Below, 9 crystals of space group P4/nmm are listed together with their elastic constant C13 and mean nearest-neighbour distance, which were obtained from PBEsol calculations in the unnamed code.

| crystal | C13 (GPa) | mean nearest-neighbour distance (Å) |
|---|---|---|
| HfTiC2 | 108 | 2.1583 |
| HfTiN2 | 106 | 2.0969 |
| BaSrHfTiO6 | 90 | 2.1468 |
| ThNCl | 64 | 2.5966 |
| ScHfAl | 47 | 2.9211 |
| NaMgP | 23 | 2.6906 |
| NaMgAs | 20 | 2.7755 |
| NaMgSb | 16 | 2.9779 |
| NaMgBi | 14 | 3.0551 |

Where the elastic constant C13 is higher, the mean nearest-neighbour distance is mostly smaller. This tendency is not followed by HfTiC2 and HfTiN2. Although HfTiC2 has the higher elastic constant C13 (108 GPa, compared with 106 GPa for HfTiN2), its mean nearest-neighbour distance of 2.1583 Å is larger than the 2.0969 Å of HfTiN2.